This table covers 10 crystals of two elements. For each, it gives the density and mean nearest-neighbour distance, calculated with SCAN in VASP.

| crystal | structure | density (g/cm³) | mean nearest-neighbour distance (Å) |
|---|---|---|---|
| LaRu2 | cubic Laves | 10.12 | 2.86 |
| CdSe | rock salt | 6.93 | 2.84 |
| CuSn4 | Ccce | 7.52 | 2.76 |
| NiSi | CsCl type | 6.64 | 2.42 |
| TmN | rock salt | 11.02 | 2.40 |
| TiS2 | P4_2/mnm | 3.17 | 2.37 |
| TiO | C2/m | 4.96 | 2.04 |
| PtO | P4_2/mmc | 13.75 | 2.04 |
| HfO2 | Pbcn | 9.75 | 2.01 |
| TiO2 | P4_2/mnm | 4.25 | 1.95 |

The highest density in the table belongs to PtO (13.75 g/cm³). The lowest density belongs to TiS2 (3.17 g/cm³). Here, knowing the mean nearest-neighbour distance says little about the density.

Compare TmN and TiS2. Their mean nearest-neighbour distances, 2.40 Å and 2.37 Å, are almost equal. Their densities, 11.02 g/cm³ and 3.17 g/cm³, are clearly different. The 3 crystals that contain titanium have a mean density of 4.13 g/cm³. The others have a mean of 9.39 g/cm³.